### Computed elastic constant C44 and transverse speed of sound for crystals that contain platinum

Calculated with SevenNet-0 in SevenNet, the elastic constant C44 and transverse speed of sound of 17 crystals that contain platinum are collected in the table below.

<table>
<tr><th>crystal</th><th>structure</th><th>C44 (GPa)</th><th>transverse speed of sound (km/s)</th></tr>
<tr><td>AlPtMo6</td><td>Pm-3</td><td>55.7</td><td>2.8</td></tr>
<tr><td>Fe2Ni9Pt</td><td>P-3m1</td><td>50.9</td><td>2.4</td></tr>
<tr><td>CuPtO2</td><td>R-3m</td><td>44.8</td><td>2.2</td></tr>
<tr><td>MnCo9PdPt</td><td>P3m1</td><td>39.5</td><td>2.2</td></tr>
<tr><td>CaPt3PbO8</td><td>R3m</td><td>34.8</td><td>2.1</td></tr>
<tr><td>NiCuPt2</td><td>P-6m2</td><td>47.5</td><td>1.9</td></tr>
<tr><td>TiPt3</td><td>Cu3Au type</td><td>63.6</td><td>1.8</td></tr>
<tr><td>Mn5Ni4Pt</td><td>P4/mmm</td><td>56.8</td><td>1.8</td></tr>
<tr><td>FeNiPt</td><td>P3m1</td><td>28.9</td><td>1.7</td></tr>
<tr><td>PdPt</td><td>P4/mmm</td><td>70.0</td><td>1.7</td></tr>
<tr><td>Al7Pt3</td><td>Im-3m</td><td>13.9</td><td>1.6</td></tr>
<tr><td>Al2CuPt</td><td>P3m1</td><td>29.0</td><td>1.6</td></tr>
<tr><td>AgPt2Ru</td><td>P3m1</td><td>17.2</td><td>1.5</td></tr>
<tr><td>MgAuPt4</td><td>P-6</td><td>28.4</td><td>1.4</td></tr>
<tr><td>CoNi3Pt8</td><td>Pm-3m</td><td>13.5</td><td>1.2</td></tr>
<tr><td>FeHgPt2</td><td>P4/mmm</td><td>4.2</td><td>0.9</td></tr>
<tr><td>ScPt</td><td>CsCl type</td><td>26.2</td><td>0.9</td></tr>
</table>

Nearly equal in elastic constant C44, at 55.7 GPa and 56.8 GPa, AlPtMo6 and Mn5Ni4Pt still differ clearly in transverse speed of sound, at 2.8 km/s and 1.8 km/s. In general, a higher elastic constant C44 goes with a higher transverse speed of sound in this table. An exception is PdPt against CuPtO2: PdPt has the higher elastic constant C44 of the two (70.0 GPa against 44.8 GPa), yet its transverse speed of sound of 1.7 km/s is lower than that of CuPtO2 (2.2 km/s).